**Results for point defects in crystals that contain scandium: maximum gap near the Fermi level and distance to the site's neighbours**

For 8 point defects in crystals that contain scandium, the maximum gap near the Fermi level and distance to the site's neighbours were calculated with LDA using the unnamed code, and the results are collected in the table below.

```
crystal     crystal structure                                                              defect  max. gap near the Fermi level (eV)  mean distance to neighbours (Å)
YScAl2O6                   R3                                          Ge-doped, cell of 40 atoms                                2.70                             2.09
ScAlGaInO6                 R3                                          Mg-doped, cell of 40 atoms                                3.38                             2.09
Sc3In2N5                 R-3m                                          Al-doped, cell of 30 atoms                                1.08                             2.13
ScTaO4                     Pc                                                             12.5% F                                2.91                             2.14
Sc3InN4                  Cmmm                                           O-doped, cell of 32 atoms                                0.77                             2.28
ScInCdO4                  R3m                                          Pb-doped, cell of 28 atoms                                0.63                             2.32
YSc2In2N5                Imm2                                           O-doped, cell of 30 atoms                                0.99                             2.32
Sc2InN3                 P-3m1  Hg-doped, +3% biaxial strain in the (0001) plane, cell of 24 atoms                                0.98                             2.40
```

Of the crystals listed, Mg-doped ScAlGaInO6 has the largest maximum gap near the Fermi level (3.38 eV) and Pb-doped ScInCdO4 the smallest (0.63 eV). Sorting the table by maximum gap near the Fermi level shows the distance to the site's neighbours generally decreasing, with some exceptions. O-doped YSc2In2N5 and O-doped Sc3InN4 go against this tendency. O-doped YSc2In2N5 has the larger maximum gap near the Fermi level (0.99 eV against 0.77 eV), yet its distance to the site's neighbours is larger (2.32 Å against 2.28 Å). Averaged over the 4 crystals that contain oxygen, the maximum gap near the Fermi level is 2.41 eV. The remaining crystals average 0.96 eV.